**Results for films that contain gallium: minimum direct gap and ionisation energy**

This table gives calculated values of the minimum direct gap and ionisation energy for 11 films that contain gallium. All values come from PBE calculations run in Quantum ESPRESSO 7.5.

| crystal | crystal structure | film | minimum direct gap (eV) | ionisation energy (eV) |
|---|---|---|---|---|
| Al2GaIn2Sb5(11-20) | R3m | 9.0 Å | 1.0 | 4.69 |
| Ga3AlN4(11-20) | P3m1 | 6.4 Å | 1.9 | 5.87 |
| Ga5As4P(11-20) | R3m | 6.0 Å | 0.7 | 5.08 |
| Al5Ga5In5Sb6As9(010) | – | 10 Å, Sb at the surface | 0.5 | 4.35 |
| AgGaS2(110) | I-42d | 6.1 Å | 1.9 | 6.00 |
| AlGa2B2P5(11-20) | R3m | 3.6 Å | 1.5 | 5.45 |
| GaIn4As5(100) | Imm2 | 6.5 Å | 0.7 | 4.92 |
| Ga2AsN(11-20) | R3m | 3.6 Å | 2.2 | 5.40 |
| GaAs(110) | zinc blende | 16.3 Å | 0.7 | 4.88 |
| Ga2In3As5(100) | I-4m2 | 8.5 Å | 0.8 | 4.86 |
| GaCuS2(11-20) | P3m1 | 5.7 Å | 1.0 | 5.23 |

On the whole, the minimum direct gap rises with the ionisation energy: where the ionisation energy is higher, the minimum direct gap is mostly larger too. Not every pair fits. Take Ga5As4P(11-20) (ionisation energy 5.08 eV, minimum direct gap 0.7 eV) and Al2GaIn2Sb5(11-20) (ionisation energy 4.69 eV, minimum direct gap 1.0 eV): Ga5As4P(11-20) has the higher ionisation energy, yet its minimum direct gap is smaller. AlGa2B2P5(11-20) (ionisation energy 5.45 eV, minimum direct gap 1.5 eV) and Ga2AsN(11-20) (ionisation energy 5.40 eV, minimum direct gap 2.2 eV) show that two crystals with nearly equal ionisation energy can differ clearly in minimum direct gap.